# Defect formation energy, maximum gap near the Fermi level, maximum atomic spin moment and outward shift of the neighbours of selected nitrogen vacancies

For 8 nitrogen vacancies we give the defect formation energy, maximum gap near the Fermi level, maximum atomic spin moment and outward shift of the neighbours. All values were computed with PBE using VASP 6.6.1.

| crystal | crystal structure | defect | defect formation energy (eV) | max. gap near the Fermi level (eV) | max. spin moment of an atom (μB) | mean outward shift of neighbours (Å) |
|---|---|---|---|---|---|---|
| NiN2O6 | Pa-3 | N vacancy, cell of 35 atoms | 2.5 | 0.58 | 1.585 | −0.36 |
| BN | wurtzite | N vacancy, cell of 47 atoms | 7.7 | 3.56 | 0.358 | 0.03 |
| Li16Nb2N8O | R-3 | N vacancy (site 1 of 2), cell of 26 atoms | 4.2 | 1.38 | 0.296 | 0.10 |
| Si2GeN4 | P1 | N vacancy (site 8 of 16), cell of 27 atoms | 4.2 | 1.73 | 0.153 | −0.08 |
| GaAlN2 | Pmc2_1 | N vacancy (site 1 of 2), cell of 31 atoms | 4.6 | 2.17 | 0.151 | −0.04 |
| ScAlInN3 | P3m1 | N vacancy (next to 3 In and 3 Sc), cell of 23 atoms | 2.5 | 1.18 | 0.138 | 0.00 |
| Si3Ge3N8 | R3 | N vacancy (next to 3 Si), cell of 27 atoms | 5.1 | 1.65 | 0.096 | 0.01 |
| ZnSiN2 | R3m | N vacancy (next to 3 Si and 1 Zn), cell of 27 atoms | 4.5 | 0.62 | 0.088 | −0.03 |

There is a general tendency for the defect formation energy to increase with the maximum gap near the Fermi level. The tendency does not hold for the N vacancy in Li16Nb2N8O and the N vacancy in ZnSiN2. Although the N vacancy in Li16Nb2N8O has the larger maximum gap near the Fermi level of the two (1.38 eV, 0.62 eV), its defect formation energy of 4.2 eV is lower than the 4.5 eV of the N vacancy in ZnSiN2.

The defects are neutral, and their energies are for atoms exchanged with the pure elements.